The density and volume per atom of crystals of four elements

We calculate the density and volume per atom of 10 crystals of four elements with optB88-vdW, using SIESTA, and collect the values in the table below. The formula fixes the mean atomic mass, so this column does not depend on the calculations.

| crystal | structure | mean atomic mass (u) | density (g/cm³) | volume per atom (Å³) |
|---|---|---|---|---|
| Cd4Te2SeS | P3m1 | 102 | 5.279 | 32.08 |
| ZnCu2SiTe4 | I-42m | 91 | 5.390 | 28.15 |
| TaNb2Al2W3 | C2 | 122 | 12.141 | 16.62 |
| CoBiSO2 | Pmm2 | 66 | 7.245 | 15.22 |
| InBPN | P3m1 | 43 | 4.912 | 14.42 |
| TiVNiGe | Pmn2_1 | 58 | 6.897 | 13.85 |
| Co2SeSO | P-6m2 | 49 | 5.948 | 13.67 |
| Ba2TiMoO6 | Fm-3m | 51 | 6.480 | 13.18 |
| Ca3Ti2SnO9 | P4/mmm | 32 | 4.306 | 12.31 |
| Mg2SiGeN4 | Pc | 26 | 3.681 | 11.58 |

TaNb2Al2W3 has the highest density in the table, 12.141 g/cm³, and Mg2SiGeN4 has the lowest, 3.681 g/cm³. Crystals with a higher density tend to have a higher mean atomic mass as well, though the relation is not strict. Compared with Cd4Te2SeS, TiVNiGe has a higher density, 6.897 g/cm³ against 5.279 g/cm³, but a mean atomic mass that is lower, 58 u against 102 u. The lower density of Cd4Te2SeS compared with TiVNiGe comes entirely from volume. Each atom of Cd4Te2SeS occupies 32.08 Å³, each atom of TiVNiGe only 13.85 Å³, and this outweighs the heavier atoms of Cd4Te2SeS.